## Mean nearest-neighbour distance, ionisation energy and electron affinity of films with (010) faces: calculated values

The table lists 14 films with (010) faces together with their mean nearest-neighbour distance, ionisation energy and electron affinity. All values were calculated with LDA in CP2K 2026.2.

```
crystal          crystal structure    film  mean nearest-neighbour distance (Å)  ionisation energy (eV)  electron affinity (eV)
Sn3Te2Se(010)                 C2/m  13.1 Å                                 2.86                   4.671                     4.3
SnPb4Se5(010)                 R-3m   4.3 Å                                 2.76                   4.863                     3.7
Ge2TeS(010)                     Cm   8.0 Å                                 2.51                   5.013                     4.2
Al5SbAs2P2(010)               Imm2   8.1 Å                                 2.39                   5.061                     4.4
AlIn2P3(010)                    Cc   3.5 Å                                 2.38                   5.713                     3.6
Ga3As2P(010)                  Imm2  17.8 Å                                 2.37                   4.998                     4.2
Al2In2BAs5(010)                 Cm   6.0 Å                                 2.32                   5.142                     4.9
AlGa2N3(010)                  Immm   6.2 Å                                 2.04                   4.765                     4.5
TiSnO4(010)                   Cmmm   6.7 Å                                 1.92                   7.821                     5.4
MgZn2CdO4(010)                Amm2   7.9 Å                                 1.90                   5.844                     5.8
CdSiN2(010)                 Pna2_1  16.7 Å                                 1.84                   6.019                     4.4
SnSiO4(010)                   Cmmm  12.9 Å                                 1.83                   7.759                     6.0
TiO2(010)                     Pbca   4.6 Å                                 1.81                   8.400                     5.0
NaNO2(010)                    Imm2   8.1 Å                                 1.53                   6.401                     4.7
```

Of all the crystals, Sn3Te2Se(010) has the largest mean nearest-neighbour distance, with 2.86 Å. At the other end stands NaNO2(010), with 1.53 Å. There is a general trend between the ionisation energy and the mean nearest-neighbour distance. It is not strict, but a higher ionisation energy mostly means a smaller mean nearest-neighbour distance. An example against the trend is Al5SbAs2P2(010) compared with AlGa2N3(010). With 5.061 eV against 4.765 eV, Al5SbAs2P2(010) has the higher ionisation energy. Its mean nearest-neighbour distance, however, is larger: 2.39 Å against 2.04 Å. Likewise, TiSnO4(010) does not follow the tendency when set beside CdSiN2(010). Its ionisation energy of 7.821 eV is higher than the 6.019 eV of CdSiN2(010). Its mean nearest-neighbour distance of 1.92 Å is nevertheless larger than the 1.84 Å of CdSiN2(010).